**Young's modulus, bulk modulus, elastic constant C33 and elastic constant C13 of crystals that contain sulfur**

The table below lists the Young's modulus, bulk modulus, elastic constant C33 and elastic constant C13 of 14 crystals that contain sulfur, calculated with optB88-vdW in CP2K 2026.2.

```json
[
  {"crystal": "La2WS6", "structure": "R-3", "Young's modulus (GPa)": 67, "bulk modulus (GPa)": 61.0, "C33 (GPa)": 93, "C13 (GPa)": 47},
  {"crystal": "TaReS4", "structure": "P-6m2", "Young's modulus (GPa)": 68, "bulk modulus (GPa)": 59.4, "C33 (GPa)": 73, "C13 (GPa)": 6},
  {"crystal": "Mo2SeS3", "structure": "P3m1", "Young's modulus (GPa)": 89, "bulk modulus (GPa)": 57.4, "C33 (GPa)": 56, "C13 (GPa)": 13},
  {"crystal": "WTeS", "structure": "P6_3mc", "Young's modulus (GPa)": 84, "bulk modulus (GPa)": 50.2, "C33 (GPa)": 53, "C13 (GPa)": 12},
  {"crystal": "SiS2", "structure": "CdI2 type", "Young's modulus (GPa)": 80, "bulk modulus (GPa)": 48.6, "C33 (GPa)": 40, "C13 (GPa)": 11},
  {"crystal": "Pt4Se5S3", "structure": "P3m1", "Young's modulus (GPa)": 75, "bulk modulus (GPa)": 47.0, "C33 (GPa)": 28, "C13 (GPa)": 29},
  {"crystal": "LaTlS2", "structure": "R-3m", "Young's modulus (GPa)": 59, "bulk modulus (GPa)": 44.5, "C33 (GPa)": 63, "C13 (GPa)": 30},
  {"crystal": "SiSeS", "structure": "P3m1", "Young's modulus (GPa)": 69, "bulk modulus (GPa)": 43.3, "C33 (GPa)": 37, "C13 (GPa)": 11},
  {"crystal": "SnPbTeS", "structure": "P4/mmm", "Young's modulus (GPa)": 65, "bulk modulus (GPa)": 42.8, "C33 (GPa)": 113, "C13 (GPa)": 9},
  {"crystal": "Hf3SeS5", "structure": "R3", "Young's modulus (GPa)": 68, "bulk modulus (GPa)": 41.5, "C33 (GPa)": 43, "C13 (GPa)": 12},
  {"crystal": "CsBiS2", "structure": "R-3m", "Young's modulus (GPa)": 57, "bulk modulus (GPa)": 40.5, "C33 (GPa)": 73, "C13 (GPa)": 29},
  {"crystal": "WSnSe2S2", "structure": "P3m1", "Young's modulus (GPa)": 59, "bulk modulus (GPa)": 40.2, "C33 (GPa)": 39, "C13 (GPa)": 15},
  {"crystal": "SnSeS", "structure": "P3m1", "Young's modulus (GPa)": 48, "bulk modulus (GPa)": 34.1, "C33 (GPa)": 30, "C13 (GPa)": 18},
  {"crystal": "InS", "structure": "R3m", "Young's modulus (GPa)": 42, "bulk modulus (GPa)": 30.1, "C33 (GPa)": 37, "C13 (GPa)": 15}
]
```

The highest bulk modulus in the table belonged to La2WS6, at 61.0 GPa, and the lowest to InS, at 30.1 GPa. Crystals with a higher bulk modulus generally had a higher Young's modulus as well. Against the tendency, La2WS6 shows a higher bulk modulus than SiS2 (61.0 GPa vs. 48.6 GPa), while its Young's modulus is lower (67 GPa vs. 80 GPa). Comparing LaTlS2 with Hf3SeS5 gave one more exception. For LaTlS2, the bulk modulus was higher (44.5 GPa as opposed to 41.5 GPa), whereas the Young's modulus was lower (59 GPa as opposed to 68 GPa). A mean bulk modulus of 39.0 GPa was found for the 3 crystals that contain tin, compared with 47.6 GPa for the remainder.